Listed here are 8 crystals of space group P-6m2 with their mean nearest-neighbour distance and formation energy, each obtained from an RPBE calculation in SIESTA.

```
crystal,mean nearest-neighbour distance (Å),formation energy (eV/atom)
MgSi3,2.6788,0.414
Ti6BiSb,2.9131,-0.174
NaAuHg,2.9784,-0.326
MgCd3,3.1141,-0.034
Hf6BiSb,3.1221,-0.050
Zr6BiSb,3.1607,-0.247
Sc6BiSb,3.2073,-0.389
MgPb3,3.3760,-0.006
```

For formation energy, the range runs from -0.389 eV/atom for Sc6BiSb up to 0.414 eV/atom for MgSi3. As far as this table goes, knowing the formation energy says little about the mean nearest-neighbour distance. For Ti6BiSb -0.174 eV/atom, Zr6BiSb -0.247 eV/atom, Hf6BiSb -0.050 eV/atom, the formation energy goes up at some steps and down at others as one element moves down its group.